Values of outward shift of the neighbours and maximum shift of a host atom in point defects in crystals that contain molybdenum

All values in the table were calculated with PET-OMat-S using UPET. They cover the outward shift of the neighbours and maximum shift of a host atom of 6 point defects in crystals that contain molybdenum.

```
crystal     crystal structure                                      defect  mean outward shift of neighbours (Å)  max. shift of a host atom (Å)
WMo2Ge6                  C222                 W vacancy, cell of 35 atoms                                 -0.06                           0.11
TiNbMo2                  C2/m         Ti-on-Mo antisite, cell of 32 atoms                                  0.01                           0.10
TaMo2Si2C5               P3m1   C vacancy (site 2 of 5), cell of 39 atoms                                 -0.04                           0.42
MoSe2                       –  Mo-on-Se antisite, sheet, cell of 36 atoms                                  0.03                           0.10
ZrHf2MoPb2               Immm                Zr vacancy, cell of 35 atoms                                 -0.08                           0.30
W2MoSi6                  C222         Si-on-Mo antisite, cell of 36 atoms                                  0.01                           0.06
```

The C vacancy in TaMo2Si2C5 marks the upper end of the maximum shift of a host atom range with 0.42 Å, and the Si-on-Mo antisite in W2MoSi6 the lower end with 0.06 Å. Across the table, the maximum shift of a host atom largely falls as the outward shift of the neighbours rises. The Mo-on-Se antisite in MoSe2 and the Si-on-Mo antisite in W2MoSi6 do not follow this: the Mo-on-Se antisite in MoSe2 has the larger outward shift of the neighbours (0.03 Å against 0.01 Å), but its maximum shift of a host atom is larger (0.10 Å against 0.06 Å).